For 7 crystals of two elements, the volume per atom and effective electron mass were calculated in VASP at the LAK level and are listed below. No calculation is behind the mean atomic mass. It is fixed by the formula.

<table>
<tr><th>crystal</th><th>structure</th><th>mean atomic mass (u)</th><th>volume per atom (Å³)</th><th>electron mass (mₑ)</th></tr>
<tr><td>HfO2</td><td>rutile</td><td>70</td><td>12.62</td><td>0.78</td></tr>
<tr><td>PbCl2</td><td>P4_2/mnm</td><td>93</td><td>34.75</td><td>0.67</td></tr>
<tr><td>MgF2</td><td>rutile</td><td>21</td><td>10.72</td><td>0.52</td></tr>
<tr><td>SiO2</td><td>rutile</td><td>20</td><td>7.84</td><td>0.44</td></tr>
<tr><td>GeO2</td><td>P3_221</td><td>35</td><td>13.85</td><td>0.39</td></tr>
<tr><td>B6O</td><td>R-3m</td><td>12</td><td>7.39</td><td>0.32</td></tr>
<tr><td>Si3Ge5</td><td>R3m</td><td>56</td><td>22.64</td><td>0.19</td></tr>
</table>

At the top of the volume per atom range sits PbCl2 with 34.75 Å³. At the bottom is B6O with 7.39 Å³. By and large, volume per atom increases along with mean atomic mass across these crystals.

Compare HfO2 with GeO2. The mean atomic mass of HfO2 is higher (70 u against 35 u), yet its volume per atom (12.62 Å³) is smaller than that of GeO2 (13.85 Å³). Of the crystals in the table, 4 contain oxygen. Their mean volume per atom is 10.42 Å³, compared with 22.70 Å³ for the remainder.